**Calculated band gaps for crystals that contain sulfur**

We run HSE06@PBE calculations in GPAW on 12 crystals that contain sulfur and collect their band gaps in the table below. The structures we start from come out of an earlier relaxation with PBE, not with the method used here. We don't compute the mean atomic mass. It follows directly from the chemical formula.

| crystal | structure | band gap (eV) | mean atomic mass (u) |
|---|---|---|---|
| Ag6TeSBr2 | C2 | 1.29 | 96.7 |
| CaZrS3 | R32 | 2.62 | 45.5 |
| LiNbS3 | R3c | 1.76 | 39.2 |
| InSbTeS2 | Imm2 | 0.63 | 85.7 |
| Cd3Te2S | I-4m2 | 1.16 | 104.1 |
| Zn2SeS | F-43m | 2.45 | 60.4 |
| ZnS | P6_422 | 2.52 | 48.7 |
| Au2PbS3 | Cc | 0.86 | 116.2 |
| ZnPb2S3 | P-3m1 | 0.47 | 96.0 |
| Sn2SeS3 | Ima2 | 1.51 | 68.8 |
| Ca3Se2S | P3m1 | 3.11 | 51.7 |
| CsLiS2 | P3m1 | 1.99 | 51.0 |

The band gap runs from 0.47 eV for ZnPb2S3 up to 3.11 eV for Ca3Se2S. Band gap and mean atomic mass tend to pull in opposite directions here: a larger band gap usually comes with a lower mean atomic mass. Take Ca3Se2S and LiNbS3. The band gap of Ca3Se2S is larger, 3.11 eV against 1.76 eV, but its mean atomic mass, 51.7 u, is higher than that of LiNbS3, 39.2 u. We get a mean band gap of 1.03 eV for the 3 crystals that contain tellurium and 1.92 eV for all the others.